**Crystals of three elements and their calculated density and volume per atom**

In a series of unnamed-code calculations with PBE+D3(BJ), the density and volume per atom were determined for 12 crystals of three elements, and the table summarizes the outcome. No calculation was needed for the mean atomic mass, which is obtained directly from the chemical formula.

```
crystal	density (g/cm³)	mean atomic mass (u)	volume per atom (Å³)
AlBN2 (P-3m1)	2.23	16	12.3
CrWO6 (Pm)	4.61	41	15.0
Mo3Se2S4 (Cm)	5.88	64	18.0
HfPtS4 (C2/m)	6.88	84	20.2
Re3Se4Cl (P-1)	8.66	114	21.8
NbTeS (R3m)	6.34	84	22.1
PtSnSe4 (P3m1)	7.55	105	23.1
Ti2Te3Se (P-3m1)	6.22	93	24.8
BiAsSe2 (P3m1)	7.20	110	25.5
Ti2Br3Cl3 (Pm)	3.53	55	26.0
Sb4Te3Se3 (Cm)	6.32	111	29.1
ZnCd3Te4 (P-43m)	5.76	114	32.9
```

On the whole, the mean atomic mass is higher where the volume per atom is larger, even if not every pair of crystals follows this pattern. An exception to the trend appears when Ti2Br3Cl3 is compared with Re3Se4Cl. The volume per atom of Ti2Br3Cl3, 26.0 Å³, is larger than that of Re3Se4Cl, 21.8 Å³, and still its mean atomic mass is lower, 55 u against 114 u. The volume per atom spans a range from 12.3 Å³ for AlBN2 up to 32.9 Å³ for ZnCd3Te4.